The data set covers 11 elemental crystals. For each crystal it gives density of states near the Fermi level, Fermi velocity and volume per atom, calculated with r2SCAN+rVV10 using VASP.

```json
[
  {"crystal": "Ir", "structure": "hcp", "DOS within 0.2 eV of the Fermi level (states/eV per atom)": 1.153, "mean Fermi velocity (×10⁵ m/s)": 5.501, "volume per atom (Å³)": 14.3},
  {"crystal": "Mg", "structure": "I4/mmm", "DOS within 0.2 eV of the Fermi level (states/eV per atom)": 0.385, "mean Fermi velocity (×10⁵ m/s)": 10.620, "volume per atom (Å³)": 22.3},
  {"crystal": "Sn", "structure": "I4_1/amd", "DOS within 0.2 eV of the Fermi level (states/eV per atom)": 0.434, "mean Fermi velocity (×10⁵ m/s)": 13.529, "volume per atom (Å³)": 27.1},
  {"crystal": "Ge", "structure": "R-3m", "DOS within 0.2 eV of the Fermi level (states/eV per atom)": 0.356, "mean Fermi velocity (×10⁵ m/s)": 7.996, "volume per atom (Å³)": 22.9},
  {"crystal": "Ge", "structure": "I4_1/amd", "DOS within 0.2 eV of the Fermi level (states/eV per atom)": 0.362, "mean Fermi velocity (×10⁵ m/s)": 14.148, "volume per atom (Å³)": 18.4},
  {"crystal": "Ru", "structure": "bcc", "DOS within 0.2 eV of the Fermi level (states/eV per atom)": 1.776, "mean Fermi velocity (×10⁵ m/s)": 3.993, "volume per atom (Å³)": 13.8},
  {"crystal": "Al", "structure": "bcc", "DOS within 0.2 eV of the Fermi level (states/eV per atom)": 0.388, "mean Fermi velocity (×10⁵ m/s)": 16.534, "volume per atom (Å³)": 16.1},
  {"crystal": "Ag", "structure": "P6_3/mmc", "DOS within 0.2 eV of the Fermi level (states/eV per atom)": 0.263, "mean Fermi velocity (×10⁵ m/s)": 14.173, "volume per atom (Å³)": 17.0},
  {"crystal": "Au", "structure": "I4/mmm", "DOS within 0.2 eV of the Fermi level (states/eV per atom)": 0.267, "mean Fermi velocity (×10⁵ m/s)": 14.614, "volume per atom (Å³)": 17.5},
  {"crystal": "Nb", "structure": "bcc", "DOS within 0.2 eV of the Fermi level (states/eV per atom)": 1.457, "mean Fermi velocity (×10⁵ m/s)": 5.809, "volume per atom (Å³)": 18.2},
  {"crystal": "Ni", "structure": "I4/mmm", "DOS within 0.2 eV of the Fermi level (states/eV per atom)": 1.043, "mean Fermi velocity (×10⁵ m/s)": 4.143, "volume per atom (Å³)": 10.5}
]
```

The Fermi velocity ranges from 3.993 ×10⁵ m/s for Ru to 16.534 ×10⁵ m/s for Al. The densities of states near the Fermi level mostly run against the Fermi velocities. A crystal with a higher Fermi velocity usually has a lower density of states near the Fermi level. Al and Ge (R-3m) are one exception to this. The Fermi velocity of Al is higher (16.534 ×10⁵ m/s against 7.996 ×10⁵ m/s). Its density of states near the Fermi level is higher (0.388 states/eV per atom against 0.356 states/eV per atom). Nb and Ni are a further exception. Nb has the higher Fermi velocity, at 5.809 ×10⁵ m/s against 4.143 ×10⁵ m/s. Its density of states near the Fermi level is still higher, at 1.457 states/eV per atom against 1.043 states/eV per atom.